Below you will find 14 point defects in crystals that contain nitrogen. Their maximum gap near the Fermi level and maximum atomic spin moment were computed with PBE+D3(BJ) in CP2K 2026.2. Before running these calculations, we relaxed all structures with PBE.

```
crystal     crystal structure                                            defect  max. gap near the Fermi level (eV)  max. spin moment of an atom (μB)
Al2GaN3                Cmc2_1  N-on-Al antisite (site 2 of 2), cell of 24 atoms                                0.57                               0.0
Si3N4                   I-43d                        Ga-doped, cell of 28 atoms                                3.85                               0.1
AlGa2N3                P6_3mc                        Pb-doped, cell of 36 atoms                                1.16                               0.3
Si3Ge3N8                   R3        N vacancy (next to 3 Si), cell of 27 atoms                                1.65                               0.3
ZnSiN2                 Pna2_1                        Bi-doped, cell of 32 atoms                                1.27                               0.3
Si2GeN4                P2_1/m                         S-doped, cell of 28 atoms                                1.57                               0.4
Mg4Si3SnN8                 C2        Mg vacancy (site 3 of 3), cell of 31 atoms                                1.86                               0.5
Na3BN2                 P2_1/c                        Si-doped, cell of 24 atoms                                0.67                               0.6
B5AsP2N2                   Cm                      As vacancy, cell of 39 atoms                                0.44                               0.7
GaN               zinc blende                  N interstitial, cell of 33 atoms                                0.60                               0.7
Ga3AlN4                 P-43m                      Al vacancy, cell of 31 atoms                                1.30                               0.7
Ge3N4                    P31c                         C-doped, cell of 28 atoms                                1.16                               0.8
NaH2N                    Fddd                         C-doped, cell of 32 atoms                                1.43                               0.9
AlN                         –               Al vacancy, sheet, cell of 31 atoms                                1.82                               0.9
```

In this table there is no clear relation between maximum gap near the Fermi level and maximum atomic spin moment. Averaged over the 5 crystals that contain silicon, the maximum atomic spin moment is 0.3 μB, compared with 0.6 μB for the rest.